For this comparison I took 9 crystals with the rock-salt structure and calculated their lattice parameter a, static permittivity and refractive index with PBE, using VASP. The mean atomic mass in the table follows from the formula alone, not from any calculation.

| crystal | a (Å) | mean atomic mass (u) | static relative permittivity | long-wavelength refractive index |
|---|---|---|---|---|
| AlN | 4.069 | 20 | 19.6 | 2.28 |
| LiH | 3.998 | 4 | 14.9 | 2.10 |
| BaSe | 6.685 | 108 | 14.1 | 2.30 |
| SrS | 6.062 | 60 | 11.9 | 2.16 |
| KI | 7.187 | 83 | 5.9 | 1.67 |
| RbI | 7.491 | 106 | 5.7 | 1.65 |
| KBr | 6.709 | 60 | 5.7 | 1.58 |
| KCl | 6.382 | 37 | 5.5 | 1.51 |
| NaF | 4.697 | 21 | 5.4 | 1.36 |

The refractive index and the static permittivity largely move in step: the higher the one, the higher the other, as a rule. BaSe and AlN break the pattern. With 2.30, BaSe has the higher refractive index (against 2.28 for AlN), while its static permittivity of 14.1 is lower than the 19.6 of AlN.